Calculated densities of states near the Fermi level for crystals of space group Pmma

Using FLEUR MaX-R8.1 at the PBE level, we computed the densities of states near the Fermi level of 7 crystals of space group Pmma. The table collects these results. Mind that the mean atomic mass was not calculated in the same sense as the other columns: it is fixed by the chemical formula.

| crystal | DOS within 0.2 eV of the Fermi level (states/eV per atom) | mean atomic mass (u) |
|---|---|---|
| Te | 0.56 | 127.60 |
| Pt2SiGe | 0.18 | 122.72 |
| TiPt | 1.02 | 121.47 |
| InPd2Sb | 0.46 | 112.36 |
| TiRu2W | 0.60 | 108.46 |
| TiNbRu2 | 0.66 | 85.73 |
| Se | 0.50 | 78.97 |

We looked for a link between the density of states near the Fermi level and the mean atomic mass in this table and found none that is clear. Of the crystals in the table, TiPt has the highest density of states near the Fermi level, 1.02 states/eV per atom, and Pt2SiGe has the lowest, 0.18 states/eV per atom. If we take only the 3 crystals that contain titanium, we find a mean density of states near the Fermi level of 0.76 states/eV per atom, compared with 0.43 states/eV per atom for all others.